### Computed density of states near the Fermi level, work function and maximum atomic spin moment of films with (110) faces

We calculated the density of states near the Fermi level, work function and maximum atomic spin moment of 9 films with (110) faces. The method was PBE, and the program was GPAW. The results fill the table below.

```
crystal,crystal structure,film,DOS within 0.2 eV of the Fermi level (states/eV per atom),work function (eV),max. spin moment of an atom (μB)
CoCuAuPt(110),Pmm2,8.9 Å,0.8,5.10,2.0
Fe(110),bcc,4.0 Å,1.2,4.80,2.6
FeRh(110),CsCl type,8.5 Å,0.8,4.78,3.2
MnGa(110),P4/mmm,7.7 Å,0.8,4.47,3.0
FeCoB(110),Fmmm,7.2 Å,0.8,4.41,2.7
Fe2Co(110),Cmme,3.5 Å,1.0,4.30,2.8
MnCrTe2(110),P4/mmm,5.7 Å,0.6,4.19,4.1
FeCo(110),CsCl type,10.1 Å,0.7,4.08,2.8
Ti2CrN3(110),I4/mmm,4.2 Å,0.4,3.05,2.4
```

- The work function and the density of states near the Fermi level tend to rise together. Where the work function is larger, the density of states near the Fermi level is usually higher too.
- Not every crystal fits. CoCuAuPt(110) has a larger work function than Fe2Co(110), 5.10 eV against 4.30 eV. Yet its density of states near the Fermi level is lower, 0.8 states/eV per atom against 1.0 states/eV per atom.
- The work function ranges from 3.05 eV for Ti2CrN3(110) up to 5.10 eV for CoCuAuPt(110).
- By work function, Fe(110) and FeRh(110) are almost twins, at 4.80 eV and 4.78 eV. By density of states near the Fermi level they are not. It is 1.2 states/eV per atom for Fe(110) and 0.8 states/eV per atom for FeRh(110).